## Shear modulus and longitudinal speed of sound of crystals of space group Imm2

We use UPET with PET-MAD-S 1.6 to calculate the shear modulus and longitudinal speed of sound of 15 crystals of space group Imm2. The table shows the results. The column for mean atomic mass needs no calculation, since the formula alone determines it.

| crystal | mean atomic mass (u) | shear modulus (GPa) | longitudinal speed of sound (km/s) |
|---|---|---|---|
| HfTi4CN4 | 44 | 157 | 8.0 |
| Al5As4P | 47 | 41 | 6.0 |
| Zn2BeSeS2 | 47 | 42 | 5.6 |
| Si3GeSn2 | 66 | 36 | 5.1 |
| GaInTeS2 | 75 | 16 | 3.2 |
| Ge9Sn | 77 | 34 | 4.4 |
| SiGe3Sn2 | 81 | 32 | 4.4 |
| InB2Sb3 | 84 | 46 | 4.7 |
| Zn3CdHgSe5 | 90 | 23 | 3.8 |
| TiAg3 | 93 | 31 | 4.0 |
| Ga2InSb3 | 103 | 26 | 3.8 |
| TaNbTeC | 103 | 89 | 5.1 |
| GaIn2Sb3 | 111 | 23 | 3.7 |
| Hf2SeS | 117 | 81 | 4.8 |
| GaIn2Bi3 | 154 | 19 | 2.9 |

The highest shear modulus we find is that of HfTi4CN4, 157 GPa, and the lowest shear modulus is that of GaInTeS2, 16 GPa. Most crystals follow one pattern here: the higher the longitudinal speed of sound, the higher the shear modulus. Al5As4P does not follow this trend. Its longitudinal speed of sound is higher than that of Hf2SeS (6.0 km/s against 4.8 km/s), but its shear modulus is lower (41 GPa against 81 GPa). We find a further exception in Si3GeSn2 and InB2Sb3. Although Si3GeSn2 has the higher longitudinal speed of sound (5.1 km/s for Si3GeSn2, 4.7 km/s for InB2Sb3), its shear modulus of 36 GPa is lower than the 46 GPa of InB2Sb3. Taking the 4 crystals that contain gallium as one group, we obtain a mean shear modulus of 21 GPa. The other crystals give 56 GPa.